Below are the calculated effective electron mass, density and band gap of 8 crystals that contain sulfur. The calculations used HSE06+D3 as implemented in VASP 6.6.1. The mean atomic mass in the table comes from the formula of each crystal rather than from the calculations.

| crystal | structure | electron mass (mₑ) | density (g/cm³) | mean atomic mass (u) | band gap (eV) |
|---|---|---|---|---|---|
| H4CSN2 | P-42_1m | 1.65 | 1.3 | 9.5 | 4.9 |
| H12C11S | P-1 | 4.16 | 1.3 | 7.3 | 3.5 |
| H4CSN2 | P2_1/c | 1.11 | 1.3 | 9.5 | 5.6 |
| PH2C8SF3 | P-1 | 3.29 | 1.9 | 14.5 | 2.3 |
| GeS2 | P2_1/c | 0.80 | 3.0 | 45.6 | 3.7 |
| PtSn3S8 | P-3m1 | 1.04 | 5.0 | 67.3 | 2.4 |
| As2Te2S | R-3m | 0.11 | 5.8 | 87.4 | 1.0 |
| Bi6Te3Se4S2 | P-1 | 0.16 | 7.3 | 134.4 | 1.5 |

Among these crystals, H12C11S has the largest effective electron mass, 4.16 mₑ, and As2Te2S has the smallest, 0.11 mₑ. As a rule, though not without exceptions, the mean atomic mass is lower for crystals whose effective electron mass is larger. The tendency does not hold for PH2C8SF3 and H4CSN2 (P2_1/c). Although the effective electron mass of PH2C8SF3 is larger (3.29 mₑ compared with 1.11 mₑ), its mean atomic mass of 14.5 u is higher than the 9.5 u of H4CSN2 (P2_1/c). The 4 crystals that contain carbon have a mean effective electron mass of 2.55 mₑ, compared with 0.53 mₑ for the others.